# Films with (110) faces, calculated electron affinity, band gap and ionisation energy

This table holds calculated electron affinity, band gap and ionisation energy for 15 films with (110) faces. The method is HSE06, and the program is VASP. The geometries come from an earlier relaxation with PBEsol.

```
crystal	crystal structure	film	electron affinity (eV)	band gap (eV)	ionisation energy (eV)
Pb5TeSe4(110)	C2/m	8.2 Å	3.5	1.440	4.939
YbH2(110)	Pnma	8.9 Å	1.5	3.941	5.462
AlAs(110)	zinc blende	16.1 Å	4.1	1.677	5.815
Cu5I2Cl3(110)	–	9 Å, I at the surface	3.4	2.015	5.434
Pb4Se3S(110)	P4/mmm	9.1 Å	3.4	1.262	4.676
RbBr(110)	CsCl type	8.6 Å	1.3	4.647	5.932
TiO2(110)	C2/m	10.7 Å	4.0	4.341	8.320
HgS(110)	zinc blende	18.7 Å	5.0	0.984	6.003
SrTe(110)	–	9 Å, Sr at the surface	2.2	2.466	4.713
PbTe(110)	rock salt	9.2 Å	3.7	1.349	5.046
NaI(110)	rock salt	11.3 Å	2.1	4.179	6.250
InN(110)	zinc blende	7.1 Å	4.5	1.378	5.913
BeTe(110)	zinc blende	6.0 Å	4.1	1.837	5.912
KNaLi2Te2(110)	Pmma	9.3 Å	2.0	2.821	4.798
ZnCdTe2(110)	I-42d	6.7 Å	3.4	2.310	5.719
```

As electron affinity rises, band gap mostly falls. Compare BeTe(110) with Pb4Se3S(110). With 4.1 eV, BeTe(110) has the larger electron affinity (against 3.4 eV), yet its band gap of 1.837 eV is larger than the 1.262 eV of Pb4Se3S(110). The electron affinity is largest for HgS(110), at 5.0 eV, and smallest for RbBr(110), at 1.3 eV.